### Films with (001) faces: maximum atomic spin moment and surface energy

The table lists the maximum atomic spin moment and surface energy of 12 films with (001) faces, calculated with PBE in GPAW 26.7.0.

```
crystal        crystal structure    film  max. spin moment of an atom (μB)  surface energy (J/m²)
Fe(001)                      bcc  14.2 Å                               2.9                  2.550
Cr3S4(001)                  C2/m  16.2 Å                               3.0                  1.211
NaMnF4(001)               P2_1/c  11.2 Å                               3.6                  0.236
CrSi(001)                  P2_13   4.6 Å                               0.0                  1.823
MnTe2(001)                  Pa-3  10.1 Å                               3.5                  0.327
MnFe2Co2(001)               C2/m   9.1 Å                               2.8                  2.535
Co(001)                      fcc   3.5 Å                               1.8                  2.461
MnFeO2(001)             I4_1/amd   8.9 Å                               4.2                  0.416
CrGeTe2(001)                Pnnm   6.1 Å                               3.5                  0.463
Al2CoNi(001)                Cmcm   4.1 Å                               0.0                  1.828
MnGe(001)                  P2_13   7.1 Å                               3.0                  1.321
Co2Ir(001)                  C2/c   6.3 Å                               1.8                  2.180
```

Maximum atomic spin moment and surface energy tend to move in opposite directions in this table. Fe(001) and CrSi(001) do not fit. The maximum atomic spin moment is larger for Fe(001) (2.9 μB against 0.0 μB), while the surface energy of Fe(001) is higher (2.550 J/m² against 1.823 J/m²). MnFe2Co2(001) and Al2CoNi(001) also break the trend. MnFe2Co2(001) has the larger maximum atomic spin moment, 2.8 μB against 0.0 μB, yet its surface energy is higher than that of Al2CoNi(001), 2.535 J/m² against 1.828 J/m². Averaged over the 4 crystals that contain cobalt, the surface energy is 2.251 J/m². For the remaining crystals it is 1.043 J/m². Of all entries, Fe(001) has the highest surface energy, at 2.550 J/m², and NaMnF4(001) the lowest, at 0.236 J/m².